Here we collect 13 crystals of the CsCl type. For each one the table gives the Drude plasma energy, product of resistivity and mean free path and lattice parameter a, calculated with PBEsol using Quantum ESPRESSO 7.5.

```
crystal	Drude plasma energy (eV)	resistivity × mean free path (×10⁻¹⁶ Ω m²)	a (Å)
LaMg	3.84	14.4	3.9120
YZn	4.17	10.0	3.5178
ScCd	4.17	11.2	3.4861
ScAg	5.02	10.3	3.3810
ScAl	3.47	20.2	3.3427
HfOs	4.52	22.4	3.2240
ScCu	5.25	9.5	3.2026
TiAl	4.33	8.3	3.1554
MnAu	7.19	7.7	3.1547
HfCo	5.94	6.3	3.1135
VW	7.88	5.9	3.0467
AlCu	7.47	9.2	2.9525
TiCo	5.40	6.6	2.9350
```

LaMg comes out on top in lattice parameter a, at 3.9120 Å, while TiCo sits at the bottom with 2.9350 Å. If you compare pairs of crystals, the one with the higher Drude plasma energy mostly has the smaller lattice parameter a. Not every pair follows this. For YZn the Drude plasma energy is 4.17 eV and the lattice parameter a is 3.5178 Å. For ScAl they are 3.47 eV and 3.3427 Å. So the higher Drude plasma energy here comes with the larger lattice parameter a. A further counterexample: ScAg has a higher Drude plasma energy than TiAl (5.02 eV and 4.33 eV), yet the lattice parameter a of ScAg is larger, at 3.3810 Å against 3.1554 Å for TiAl.